### Results for crystals that contain germanium: band gaps

The band gaps in this table rest on calculations with PBEsol0 in VASP and cover 9 crystals that contain germanium. The crystal structures come from an earlier relaxation with a different method, PBEsol. The mean atomic mass listed here derives from the formula and needs no calculation.

\begin{tabular}{lrrr}
\hline
crystal & structure & band gap (eV) & mean atomic mass (u) \\
\hline
Na3LiGe8N12 & Cm & 4.7 & 34.4 \\
HfTi2GeO8 & P3 & 5.9 & 39.6 \\
Cs2GeSnI6 & P4/mmm & 1.0 & 121.9 \\
Cs2GeSnBr6 & P4/mmm & 1.2 & 93.7 \\
SiGeO4 & P2\_1 & 6.6 & 27.5 \\
TiGeO4 & P321 & 6.3 & 30.7 \\
Mg2GeSnO6 & R3 & 4.9 & 33.6 \\
GeSnO4 & Cmmm & 3.4 & 42.6 \\
Ge3Sb4 & P31c & 0.8 & 100.7 \\
\hline
\end{tabular}

In most pairs of crystals, the one with the higher mean atomic mass has the smaller band gap. HfTi2GeO8 runs against this trend. Its mean atomic mass is higher than that of Na3LiGe8N12 (39.6 u against 34.4 u), yet its band gap is larger (5.9 eV against 4.7 eV).